Calculated maximum gap near the Fermi level, substitution energy and change in volume per atom of oxygen-doped crystals

Below, the maximum gap near the Fermi level, substitution energy and change in volume per atom are listed for 19 oxygen-doped crystals. These values were obtained from calculations with PBEsol in the unnamed plane-wave code.

```
crystal      crystal structure                                                               defect  max. gap near the Fermi level (eV)  substitution energy (eV)  change in volume (%)
CsHClF                    Ima2                                            O-doped, cell of 32 atoms                                 3.4                      2.11                -1.238
AlN                   wurtzite  O-doped, +2.4% biaxial strain in the (0001) plane, cell of 48 atoms                                 3.4                      0.07                 0.531
K4Br3Cl                  Im-3m                                            O-doped, cell of 32 atoms                                 2.7                      3.05                -2.042
Ga3AlN4                   P3m1                                            O-doped, cell of 32 atoms                                 1.9                     -0.61                 1.218
ZnAg2SiS4                   Pc                                            O-doped, cell of 32 atoms                                 1.6                     -1.55                -1.365
Sc2GaIn2N5                  Cm                                            O-doped, cell of 30 atoms                                 1.5                     -1.80                 0.855
Al2InN3                     Cm                                            O-doped, cell of 36 atoms                                 1.5                     -1.70                 0.374
LiScS2                    R-3m                                            O-doped, cell of 52 atoms                                 1.4                     -2.00                -0.689
SiC                       P3m1                                            O-doped, cell of 70 atoms                                 1.4                     -0.49                 0.095
ScInN2                  Pmn2_1                                            O-doped, cell of 32 atoms                                 1.4                     -2.47                 0.653
CdSiN2                  Pna2_1                                            O-doped, cell of 32 atoms                                 1.4                     -1.29                 1.042
Ge3N4                    I-43d                                            O-doped, cell of 28 atoms                                 1.3                     -0.53                 1.784
Al3GaIn2N6                  Cm                                            O-doped, cell of 36 atoms                                 1.2                     -1.40                 0.718
Ca3LiMgB3N6               R-3m                                            O-doped, cell of 28 atoms                                 1.2                     -1.52                 0.444
Sc3Ga2InN6                P3m1                                            O-doped, cell of 48 atoms                                 1.0                     -2.61                 0.061
HfGe2N4                     Cc                                            O-doped, cell of 28 atoms                                 0.9                     -1.10                 2.242
YN                    P6_3/mmc                                            O-doped, cell of 48 atoms                                 0.7                     -3.03                -0.324
NiF2                    rutile   O-doped, −0.8% biaxial strain in the (001) plane, cell of 24 atoms                                 0.4                      1.60                -0.715
Sc3InN4                 P4/mmm                                            O-doped, cell of 32 atoms                                 0.3                     -2.81                -0.199
```

When the crystals are compared by change in volume per atom and by maximum gap near the Fermi level, no clear connection between the two is found. The change in volume per atom ranges from -2.042 % for O-doped K4Br3Cl to 2.242 % for O-doped HfGe2N4. The 13 crystals that contain nitrogen have a mean change in volume per atom of 0.723 %, and the others one of -0.992 %. Only neutral defects were considered, and their energies were obtained for atoms exchanged with the pure elements.